### Computed minimum direct gap, mean nearest-neighbour distance and elastic constant C12 of crystals of three elements

The table below holds calculated values of minimum direct gap, mean nearest-neighbour distance and elastic constant C12 for 6 crystals of three elements. All of them come from RPBE runs in VASP.

| crystal | minimum direct gap (eV) | mean nearest-neighbour distance (Å) | C12 (GPa) |
|---|---|---|---|
| Zn2TeSe (P3m1) | 0.49 | 2.57 | 30 |
| Ga3AlAs4 (P-43m) | 0.46 | 2.51 | 39 |
| Al3As2P (I-4m2) | 1.94 | 2.46 | 25 |
| Sc2TeO2 (I4/mmm) | 1.65 | 2.37 | 53 |
| Ga3BAs4 (P-43m) | 0.48 | 2.31 | 43 |
| Sc2SO2 (I4/mmm) | 2.29 | 2.29 | 54 |

- In most pairs of crystals, the one with the larger mean nearest-neighbour distance has the lower elastic constant C12.
- Compare Zn2TeSe with Al3As2P: Zn2TeSe has the larger mean nearest-neighbour distance (2.57 Å versus 2.46 Å) but the higher elastic constant C12 (30 GPa versus 25 GPa).
- The elastic constant C12 peaks at 54 GPa for Sc2SO2 and bottoms out at 25 GPa for Al3As2P.
- We split the table: the 3 crystals that contain arsenic average 36 GPa in elastic constant C12, the others 46 GPa.